## Calculation of densities of states near the Fermi level for crystals that contain oxygen

This table contains 15 crystals that contain oxygen. Their densities of states near the Fermi level were computed in Quantum ESPRESSO with WC. Relaxation of the crystal structures was carried out earlier with PBE. Unlike the other columns, the mean atomic mass follows directly from the formula.

```
crystal                    DOS within 0.2 eV of the Fermi level (states/eV per atom)  mean atomic mass (u)
FeNi2O3 (P-3m1)                                                                1.085                  36.9
MgZn2Cu2O5 (R3m)                                                               0.615                  36.2
TiNbO4 (I-4m2)                                                                 0.596                  34.1
NbO2 (rutile)                                                                  0.518                  41.6
Ni2CuO3 (P-3m1)                                                                0.492                  38.2
Sr2RuSnO6 (I4/m)                                                               0.425                  49.1
NbPbO3 (cubic perovskite)                                                      0.398                  69.6
VPbO3 (cubic perovskite)                                                       0.381                  61.2
LaYTi2O6 (Pm)                                                                  0.291                  42.0
TiAlBi2O6 (P4/mmm)                                                             0.287                  58.9
WO2 (P4_2/mnm)                                                                 0.265                  71.9
Ba2TiNbO6 (P4/mmm)                                                             0.209                  51.1
Sr2TiNbO6 (P4/mmm)                                                             0.200                  41.2
PbSbO3 (cubic perovskite)                                                      0.149                  75.4
Ba2NbBiO6 (P4/mmm)                                                             0.120                  67.3
```

A tendency is seen for the mean atomic mass to fall as the density of states near the Fermi level rises: a higher density of states near the Fermi level mostly goes with a lower mean atomic mass. This tendency is not followed by NbPbO3 and Sr2TiNbO6. Although NbPbO3 has the higher density of states near the Fermi level (0.398 states/eV per atom, compared with 0.200 states/eV per atom for Sr2TiNbO6), its mean atomic mass of 69.6 u is higher than the 41.2 u of Sr2TiNbO6. For FeNi2O3 a density of states near the Fermi level of 1.085 states/eV per atom was obtained, the highest in the set, and for Ba2NbBiO6 one of 0.120 states/eV per atom, the lowest.